# Computed density and mean nearest-neighbour distance for crystals of three elements

This table lists the density and mean nearest-neighbour distance of 9 crystals of three elements, calculated with PET-OMAD-S in UPET. The mean atomic mass column comes straight from the chemical formula, not from the calculations.

<table>
<tr><th>crystal</th><th>structure</th><th>density (g/cm³)</th><th>mean nearest-neighbour distance (Å)</th><th>mean atomic mass (u)</th></tr>
<tr><td>YTaO4</td><td>Pmma</td><td>4.21</td><td>1.94</td><td>56</td></tr>
<tr><td>Mg2GeO4</td><td>spinel</td><td>4.35</td><td>1.87</td><td>26</td></tr>
<tr><td>MgZnO2</td><td>P4mm</td><td>5.29</td><td>2.11</td><td>30</td></tr>
<tr><td>Mg2Sn2As3</td><td>R3m</td><td>5.30</td><td>2.72</td><td>73</td></tr>
<tr><td>Ga3SbAs2</td><td>Cm</td><td>5.41</td><td>2.48</td><td>80</td></tr>
<tr><td>AgGaS2</td><td>P3m1</td><td>5.46</td><td>2.43</td><td>60</td></tr>
<tr><td>CaZn3O4</td><td>Pm-3m</td><td>5.83</td><td>2.20</td><td>38</td></tr>
<tr><td>LaAlO3</td><td>I4/mcm</td><td>6.47</td><td>2.04</td><td>43</td></tr>
<tr><td>BaNi2As2</td><td>C2/m</td><td>6.92</td><td>2.53</td><td>81</td></tr>
</table>

The mean atomic mass and the mean nearest-neighbour distance mostly move together, so a higher mean atomic mass usually means a larger mean nearest-neighbour distance. Not every pair fits. The mean atomic mass of YTaO4 is higher than that of MgZnO2 (56 u against 30 u), and still the mean nearest-neighbour distance of YTaO4 is smaller (1.94 Å against 2.11 Å).